A table of 14 crystals of space group I-4 that contain oxygen is given below, with the density, refractive index and birefringence of each. These quantities were computed with PBE, and VASP 6.6.1 was used for the calculations.

| crystal | density (g/cm³) | long-wavelength refractive index | birefringence, extraordinary less ordinary index |
|---|---|---|---|
| TiSiO4 | 1.850 | 1.6 | 0.0000 |
| SrCaZrTiO6 | 4.705 | 2.3 | 0.0237 |
| LuYV2O8 | 5.803 | 2.2 | -0.1148 |
| SnCO4 | 4.101 | 1.9 | 0.0124 |
| BAsO4 | 3.438 | 1.8 | 0.0257 |
| BaSrZrHfO6 | 6.769 | 2.2 | 0.0223 |
| SnSiO4 | 3.150 | 1.6 | 0.0216 |
| SiCO4 | 2.659 | 1.6 | 0.0061 |
| ZrHfGe2O8 | 7.054 | 2.2 | -0.0706 |
| ZrHfSn2O8 | 7.517 | 2.3 | -0.1047 |
| Zr2HfSiO8 | 6.574 | 2.2 | -0.0699 |
| LiGeBO4 | 3.542 | 1.7 | 0.0158 |
| AlNO4 | 2.561 | 1.6 | 0.0000 |
| AlAsO4 | 2.693 | 1.6 | 0.0129 |

For ZrHfSn2O8, the density is highest in the table, at 7.517 g/cm³. For TiSiO4, it is lowest, at 1.850 g/cm³. When the crystals are compared in pairs, the one with the higher refractive index usually also has the higher density. Not all crystals follow the trend, as SrCaZrTiO6 and BaSrZrHfO6 show. The refractive index is higher for SrCaZrTiO6 (2.3 versus 2.2), but the density of SrCaZrTiO6, 4.705 g/cm³, is lower than that of BaSrZrHfO6, 6.769 g/cm³. The 4 crystals that contain hafnium have a mean density of 6.979 g/cm³. For the others, a mean of 3.450 g/cm³ is found.